**Calculated volume per atom, formation energy and density for crystals that contain aluminium**

Calculated data: volume per atom, formation energy and density of 14 crystals that contain aluminium. Method: PBEsol. Program: VASP 6.6.1. The mean atomic mass is not a calculated result. It follows from the formula.

\begin{tabular}{lrrrr}
\hline
crystal & mean atomic mass (u) & volume per atom (Å³) & formation energy (eV/atom) & density (g/cm³) \\
\hline
AlFe2Bi3O9 (Cmmm) & 60.64 & 11.0 & -1.482 & 9.19 \\
YAlIn2N4 (I-4m2) & 50.19 & 12.1 & -0.589 & 6.86 \\
Zr2AlRh4As (R-3m) & 87.00 & 15.6 & -0.781 & 9.29 \\
Mn2Al2SiGe (P4/nmm) & 44.09 & 14.0 & -0.299 & 5.22 \\
Al4Ga4SbP7 (Pm) & 45.34 & 21.2 & -0.420 & 3.55 \\
Al6CuRh (P-6m2) & 41.04 & 15.2 & -0.284 & 4.48 \\
Al6Ir (I4/mmm) & 50.59 & 15.6 & -0.262 & 5.38 \\
Li3AlGa2S5O (Cm) & 30.30 & 15.0 & -1.182 & 3.36 \\
Y2AlGa2N5 (Cm) & 41.43 & 11.9 & -0.969 & 5.78 \\
Sc4Al3GaIn2N10 (Cm) & 35.01 & 10.4 & -1.170 & 5.58 \\
Al4In2As5N (P3m1) & 60.52 & 22.3 & -0.297 & 4.50 \\
VAlO4 (P6\_3mc) & 23.65 & 21.1 & -2.682 & 1.86 \\
TiAlBi2O6 (R-3) & 58.88 & 11.4 & -2.155 & 8.55 \\
Al7Pd3 (Im-3m) & 50.81 & 16.5 & -0.575 & 5.12 \\
\hline
\end{tabular}

The highest density is that of Zr2AlRh4As, at 9.29 g/cm³. The lowest density is that of VAlO4, at 1.86 g/cm³. Mean atomic mass and density tend to rise together. Where the mean atomic mass is higher, the density is mostly higher. Compare Al4In2As5N with Y2AlGa2N5. Al4In2As5N has the higher mean atomic mass (60.52 u against 41.43 u), but its density is lower (4.50 g/cm³ against 5.78 g/cm³). The volume per atom of Al4In2As5N is 22.3 Å³, against 11.9 Å³ for Y2AlGa2N5. This is why Al4In2As5N is the less dense of the two, despite its heavier atoms. Al4Ga4SbP7 and Sc4Al3GaIn2N10 also break the trend. Al4Ga4SbP7 has the higher mean atomic mass (45.34 u against 35.01 u), but its density of 3.55 g/cm³ is lower than the 5.58 g/cm³ of Sc4Al3GaIn2N10. Density is mean atomic mass over volume per atom. Al4Ga4SbP7 has the heavier atoms, but its volume per atom of 21.2 Å³ exceeds the 10.4 Å³ of Sc4Al3GaIn2N10 by enough to make it less dense. For AlFe2Bi3O9 and Al4In2As5N, the mean atomic mass is close (60.64 u, 60.52 u). The density is 9.19 g/cm³ for AlFe2Bi3O9 and 4.50 g/cm³ for Al4In2As5N.